## Computed work function and mean nearest-neighbour distance for films that contain silver

This table holds calculated work function and mean nearest-neighbour distance for 8 films that contain silver, obtained with PBEsol in the unnamed plane-wave code.

```
crystal	crystal structure	film	work function (eV)	mean nearest-neighbour distance (Å)
Al2CuAg(11-20)	P-6m2	5.7 Å	4.26	2.4910
Zn5Ga5Cu3Ag2Ir5(100)	–	10 Å, Ag at the surface	4.58	2.5786
Zn2CdCu2AgPt2(110)	–	9 Å, Cd at the surface	4.71	2.5919
Cu2AgSn(100)	Pmn2_1	4.4 Å	4.64	2.6127
Mg3Ag3Sn2(0001)	–	10 Å, Ag at the surface	4.47	2.8732
Zn2Cu2AgPdPt2(110)	–	9 Å, Pd at the surface	5.01	2.5905
SrZn2Ag(110)	P4/mmm	12.1 Å	3.02	2.7912
NiAg2Sn(100)	–	9 Å, Ni at the surface	4.60	2.6899
```

The values showed no evident connection between work function and mean nearest-neighbour distance.